The table lists the formation energy and volume per atom of 8 crystals of three elements. All values were calculated with PBE in VASP.

| crystal | structure | formation energy (eV/atom) | volume per atom (Å³) |
|---|---|---|---|
| AgSnF6 | P-1 | −1.921 | 16.4 |
| YInN2 | R-3m | −0.725 | 13.8 |
| Zr3Sn3N8 | R-3m | −0.573 | 13.8 |
| ZnPt6Sn | P4/mmm | −0.348 | 15.9 |
| Tm3Mn2C6 | P6_3/m | −0.293 | 12.4 |
| HoAl9Fe2 | P6/mmm | −0.269 | 16.4 |
| Tm2Al12Ni | P4/nbm | −0.260 | 18.5 |
| Nb2Cu3Ag | R-3m | 0.264 | 15.0 |

The formation energy ranges from −1.921 eV/atom for AgSnF6 to 0.264 eV/atom for Nb2Cu3Ag. Knowing the volume per atom of a crystal here says little about its formation energy.